Computed maximum zone-centre phonon frequency without LO shift and minimum optical phonon frequency for crystals that contain strontium

For 13 crystals that contain strontium, the table reports the maximum zone-centre phonon frequency without LO shift and minimum optical phonon frequency as calculated with PET-OMat-S in UPET. The mean atomic mass does not come from the calculations. It follows from the formula.

| crystal | structure | max. phonon at Γ, no LO shift (cm⁻¹) | mean atomic mass (u) | min. optical phonon at Γ (cm⁻¹) |
|---|---|---|---|---|
| SrMnNO2 | P4/mmm | 554.4 | 37.7 | 116.8 |
| SrCaO2 | Pnma | 548.9 | 39.9 | -37.4 |
| SrCaTaAlO6 | F-43m | 860.1 | 43.2 | -138.0 |
| SrCu2O3 | Cmmm | 577.2 | 43.8 | 78.2 |
| SrLaFe2O5 | P4/mmm | 504.3 | 46.5 | 30.9 |
| SrSi2 | P4_132 | 404.0 | 47.9 | 80.2 |
| Sr2ZnWO6 | Fm-3m | 830.0 | 52.0 | -139.7 |
| Sr2NCl | R-3m | 364.9 | 56.2 | 101.3 |
| SrAg2S2 | P-3m1 | 243.1 | 73.5 | 58.5 |
| SrLaPd4As4 | C2/m | 214.4 | 95.2 | -39.9 |
| KSrAl2Au2 | Cm | 252.7 | 95.8 | 46.1 |
| SrAg2BiP | I4mm | 175.1 | 108.7 | 59.0 |
| BaSrZr2Te6 | P-6m2 | 219.4 | 117.3 | -71.5 |

The mean atomic mass and the minimum optical phonon frequency show no clear relation in this table. In the phonon table, a minus sign denotes an imaginary frequency. The presence of one means that the structure does not remain stable in this form.